Listed here are 10 crystals that contain oxygen with their volume per atom and density, as calculated with PBE in VASP 6.6.1. Of the quantities listed, only the mean atomic mass is not a calculated value, because it is given by the formula.

```
crystal,structure,volume per atom (Å³),density (g/cm³),mean atomic mass (u)
ZnO,I-43d,11.8,5.72,41
LaTaO,P4/nmm,18.6,9.98,112
InBiO,P6_3/mmc,21.4,8.80,113
AlO2,P6/mmm,9.1,3.57,20
Na3AlO3,P6/mmm,16.8,2.03,21
BaSr2O2,I4/mmm,28.5,4.01,69
MgW2Br4O4,Pm,22.1,5.29,71
Nb2O,Pn-3m,16.2,6.90,67
HfNb2O5,P4/mmm,10.3,8.95,56
Nb2Si2O,Cmmm,14.1,6.08,52
```

I find the largest volume per atom for BaSr2O2 and the smallest for AlO2, at 28.5 Å³ and 9.1 Å³ respectively. Where one crystal has a larger volume per atom than another, its mean atomic mass is usually higher too. Compare Na3AlO3 and HfNb2O5. Although the volume per atom of Na3AlO3 (16.8 Å³) is larger than that of HfNb2O5 (10.3 Å³), the mean atomic mass of Na3AlO3 (21 u) is lower than that of HfNb2O5 (56 u). I also find the tendency broken by BaSr2O2 and LaTaO. The volume per atom of BaSr2O2 is larger, 28.5 Å³ compared with 18.6 Å³ for LaTaO, but its mean atomic mass is lower, at 69 u against 112 u.